Here are the minimum optical phonon frequency and lattice parameter a of 8 crystals with the Heusler structure that contain silicon. None of these values is taken from experiment: each comes from my own PET-OMat-S calculation in UPET 0.3.1.

```
crystal  min. optical phonon at Γ (cm⁻¹)   a (Å)
Co2NiSi                              204  5.5488
Mn2ReSi                              185  5.7554
Ni2AgSi                              164  5.8624
MgIr2Si                              157  6.0296
V2FeSi                               136  5.8435
MnAg2Si                              109  6.3835
TaNbSi2                               93  6.3166
Ru2ReSi                              -88  6.0633
```

Among these crystals, the minimum optical phonon frequency of Co2NiSi is highest, at 204 cm⁻¹, while that of Ru2ReSi is lowest, at -88 cm⁻¹. Crystals with a larger lattice parameter a mostly have a lower minimum optical phonon frequency. One counterexample is MnAg2Si compared with Ru2ReSi. Its lattice parameter a is larger (6.3835 Å versus 6.0633 Å), while its minimum optical phonon frequency is higher (109 cm⁻¹ versus -88 cm⁻¹). I read the negative value among the phonon frequencies as an imaginary frequency. Its presence means the structure is unstable in this form.